Calculated distance to the site's neighbours and change in volume per atom of point defects in crystals that contain cadmium

The table covers 17 point defects in crystals that contain cadmium. Its columns give the distance to the site's neighbours and change in volume per atom. Every value comes from a calculation with r2SCAN+D3(BJ)-ATM in the unnamed plane-wave code.

| crystal | crystal structure | defect | mean distance to neighbours (Å) | change in volume (%) |
|---|---|---|---|---|
| Mg2ZnCd2HgTe6 | C2 | Bi-doped, cell of 36 atoms | 3.04 | 2.1 |
| In2CdTe4 | I-4 | Sb-doped, cell of 35 atoms | 3.00 | 1.2 |
| CaCdGeP2 | P6_3mc | Sr-doped, cell of 40 atoms | 3.00 | 0.9 |
| Zn2CdHgTe2Se2 | Pm | 25% Sb | 2.93 | 2.0 |
| AlCd2AgTe4 | Pmm2 | Bi-doped, cell of 32 atoms | 2.77 | 0.0 |
| Cd6TeSe5 | P3m1 | In-doped, cell of 36 atoms | 2.72 | 1.0 |
| CdSe | rock salt | Cu-doped, cell of 32 atoms | 2.70 | -0.8 |
| AlCdBiTe | R3m | Se-doped, cell of 28 atoms | 2.64 | -1.4 |
| Zn3Cd3TeSe5 | P3m1 | Au-doped, cell of 48 atoms | 2.60 | 0.4 |
| Cd6Se5S | R3 | 16.7% Ag | 2.59 | -1.6 |
| Mg3Cd3Se5S | P3m1 | P-doped, cell of 48 atoms | 2.51 | -0.6 |
| CdSiP2 | I-42d | 25% Zn | 2.41 | -2.7 |
| Mg2ZnCdO4 | P4/mmm | N-doped, cell of 32 atoms | 2.17 | -0.3 |
| Zn6CdO7 | C2/m | 7.14% N | 2.17 | 0.1 |
| CdSnO3 | R-3 | Al-doped, cell of 40 atoms | 2.05 | -2.1 |
| Zn3CdO4 | P3m1 | 16.7% Al | 1.87 | -2.8 |
| CdCN2 | R-3m | B-doped, cell of 64 atoms | 1.33 | 0.0 |

In most pairs of crystals, the one with the larger distance to the site's neighbours also has the larger change in volume per atom. Se-doped AlCdBiTe and Zn6CdO7 with 7.14% N break the tendency. With 2.64 Å, the distance to the site's neighbours of Se-doped AlCdBiTe is larger than the 2.17 Å of Zn6CdO7 with 7.14% N. Its change in volume per atom, -1.4 %, is smaller than the 0.1 % of Zn6CdO7 with 7.14% N. The tendency fails for Cd6Se5S with 16.7% Ag and B-doped CdCN2 too. With 2.59 Å against 1.33 Å, Cd6Se5S with 16.7% Ag has the larger distance to the site's neighbours. Its change in volume per atom, -1.6 %, is smaller than the 0.0 % found for B-doped CdCN2. The distance to the site's neighbours is largest for Bi-doped Mg2ZnCd2HgTe6 and smallest for B-doped CdCN2. The values are 3.04 Å and 1.33 Å.